**Degree of spin polarisation near the Fermi level and net spin moment per atom of crystals of three elements**

Calculations with AM05 in VASP 6.6.1 give the degree of spin polarisation near the Fermi level and net spin moment per atom of the 10 crystals of three elements listed here. The crystal structures had been relaxed with PBEsol before these calculations.

```
crystal   structure  degree of spin polarisation (%)  net moment per atom (μB)
Ni2AgAu        P2/m                               60                     0.168
CoPtB          Ima2                               36                     0.194
ThMn2Si2     I4/mmm                               18                     0.692
Fe2AsBr        R-3m                               61                     1.003
Mn2PtMo       F-43m                               10                     1.182
Mn2Co2N      P4/mmm                                3                     1.266
Fe4CoNi5     P4/mmm                               43                     1.475
Fe4CoPt5     P4/mmm                               45                     1.514
Fe4CoPd5     P4/mmm                               63                     1.516
Mn2PdPt       F-43m                               18                     1.960
```

The highest degree of spin polarisation near the Fermi level in the table belongs to Fe4CoPd5 (63 %), the lowest to Mn2Co2N (3 %). In this table, the net spin moment per atom and the degree of spin polarisation near the Fermi level show no clear relation to each other.